All 15 phosphorus-doped crystals in the table were run through the unnamed plane-wave code with r2SCAN+D3(BJ) to obtain their density of states near the Fermi level and change in volume per atom.

```
crystal,crystal structure,defect,DOS within 0.4 eV of the Fermi level (states/eV per atom),change in volume (%)
HfTa2C3,I4/mmm,"P-doped, cell of 30 atoms",0.3,2.9
TiNbSe,P4/nmm,"P-doped, cell of 24 atoms",0.6,-1.5
In3Se4,R-3m,"P-doped, cell of 28 atoms",0.1,-0.3
TaSe2,P-6m2,"P-doped, cell of 36 atoms",0.6,-0.3
Si4GeC3,P-43m,"P-doped, cell of 64 atoms",0.1,-0.3
ThB2C,R-3m,"P-doped, cell of 24 atoms",0.3,2.7
SnO,P4/nmm,"P-doped, cell of 32 atoms",0.1,2.4
Pt3SnSe6S2,P3m1,"P-doped, cell of 48 atoms",0.1,-1.1
Sn2TeSeS2,Cm,"P-doped, cell of 24 atoms",0.2,-0.8
Bi3Se4,R-3m,"P-doped, cell of 28 atoms",0.3,-1.1
Zr2Hf2NbN5,R3m,"P-doped, cell of 40 atoms",0.3,2.6
Nb4N5,I4/m,"P-doped, cell of 36 atoms",0.2,2.3
WMo2SnTe8,Pm,"P-doped, cell of 24 atoms",0.4,-1.4
TiPt3Se7S,Pm,"P-doped, cell of 24 atoms",0.2,-4.1
Sc2C,CdI2 type,"P-doped, cell of 27 atoms",0.8,3.0
```

P-doped Sc2C has the largest change in volume per atom of the set, 3.0 %, while the smallest change in volume per atom is that of P-doped TiPt3Se7S, −4.1 %. No clear relation between density of states near the Fermi level and change in volume per atom shows up in this table. Averaged over the 7 crystals that contain selenium, the change in volume per atom is −1.3 %. The remaining crystals average 1.8 %.